### Computed band gap, ionisation energy and electron affinity, films that contain gallium

The data set covers 12 films that contain gallium. Their band gap, ionisation energy and electron affinity are computed values, from LDA calculations run in CP2K. All structures were relaxed with r2SCAN in an earlier step, and were not relaxed again for these calculations.

```
crystal             crystal structure    film  band gap (eV)  ionisation energy (eV)  electron affinity (eV)
Al5GaN6(10-10)                   P31m   4.7 Å          1.963                    5.56                   3.595
GaInF6(11-20)                     R-3  12.9 Å          2.991                   10.03                   7.040
ScGaCu2O4(11-20)                P-3m1   6.2 Å          0.986                    4.90                   3.917
GaAlAs2(100)                   Pmn2_1   8.1 Å          1.095                    5.24                   4.141
AlGa2As3(11-20)                  P3m1   4.0 Å          1.700                    5.44                   3.743
Ga2In3P5(100)                      C2  13.5 Å          1.066                    4.74                   3.676
GaAlN2(11-20)                     R3m   4.7 Å          1.307                    5.54                   4.238
GaAgO2(11-20)                    R-3m   6.0 Å          0.783                    5.81                   5.024
Ga3In2SbAs4(11-20)                R3m   8.4 Å          0.911                    4.96                   4.044
AlGa3P2N2(010)                     Cm   7.0 Å          1.562                    5.59                   4.029
Ga2O3(001)                       C2/m  22.6 Å          1.050                    7.16                   6.108
Ga5As2P3(100)                      C2  17.5 Å          1.004                    4.84                   3.834
```

In most cases, the entries with a higher ionisation energy are also those with a larger electron affinity. One counter-example is Al5GaN6(10-10), whose ionisation energy of 5.56 eV is higher than the 4.90 eV of ScGaCu2O4(11-20). Even so, its electron affinity is smaller, at 3.595 eV compared with 3.917 eV.